For 20 crystals of three elements, the formation energy and density were calculated with PBEsol using GPAW and are given below.

| crystal | formation energy (eV/atom) | density (g/cm³) |
|---|---|---|
| Au2SbCl (R3m) | 0.0462 | 9.0 |
| Zn4Ag3Pd (R-3m) | -0.1498 | 9.6 |
| Sc4AlN5 (I4/m) | -1.8572 | 4.3 |
| Li3ZnAg4 (Im-3m) | -0.1843 | 7.2 |
| Ga2AsP (P3m1) | -0.3285 | 4.7 |
| GeSn6C (Pm) | 0.3912 | 6.0 |
| Ba3SrSi8 (R32) | -0.4130 | 4.1 |
| Cu4Te3Se (P-6m2) | -0.0221 | 7.8 |
| ScGa4Mo2 (I4/mmm) | -0.3759 | 7.7 |
| Lu2AgGe2 (P4/mbm) | -0.7019 | 10.1 |
| SiGe3O8 (Cmmm) | -1.9888 | 5.7 |
| In2AsF (P4/nmm) | -0.7887 | 6.2 |
| Ti3Al8Mo (Amm2) | -0.3684 | 4.1 |
| BaRh2B2 (I4/mmm) | -0.4685 | 7.1 |
| HfTiSi2 (Cmmm) | -0.5460 | 7.5 |
| HfMnSi2 (Pmn2_1) | -0.5856 | 8.5 |
| ZnBeSe2 (P3m1) | -0.6945 | 4.9 |
| RbMnTe2 (I-4m2) | -0.3634 | 5.0 |
| GaInO3 (R3c) | -1.7648 | 6.9 |
| ZnSnO2 (P4/nmm) | -1.1976 | 5.4 |

No consistent trend connects the formation energy with the density here. Among these crystals, the formation energy of GeSn6C is highest, at 0.3912 eV/atom. That of SiGe3O8 is lowest, at -1.9888 eV/atom.